### Results for crystals that contain zinc: minimum direct gaps

This table gives the minimum direct gaps of 14 crystals that contain zinc as calculated with rSCAN in Quantum ESPRESSO. All calculations start from structures that were relaxed earlier with PBEsol. The mean atomic mass in the table is not a calculated result but follows directly from the formula.

```
crystal,mean atomic mass (u),minimum direct gap (eV)
CdZnS2 (R3m),60.5,1.8
MgZnO2 (R-3m),30.4,3.7
RbZnF3 (cubic perovskite),41.6,6.2
MgZn2CdS4 (Pm),49.5,2.5
ZnCdF4 (Cmmm),42.3,3.8
MgZn2CdO4 (Pm),41.4,1.2
ZnS (wurtzite),48.7,2.8
ZnCdW2O8 (P2),56.1,3.0
MgZn4Cd3O8 (Pm),46.9,0.7
Zn3P2 (P4_2/nmc),51.6,0.6
Na3LiZn2S4 (Imm2),33.5,2.1
MgZnO2 (P3m1),30.4,2.3
MgZnO2 (P-6m2),30.4,2.6
MgZnW2O8 (P2),48.8,3.2
```

The largest minimum direct gap in this set belongs to RbZnF3 (6.2 eV) and the smallest to Zn3P2 (0.6 eV). For this set of crystals, knowing the mean atomic mass says little about the minimum direct gap. RbZnF3 and ZnCdF4 sit almost level in mean atomic mass (41.6 u and 42.3 u), while their minimum direct gap values, 6.2 eV and 3.8 eV, are well apart.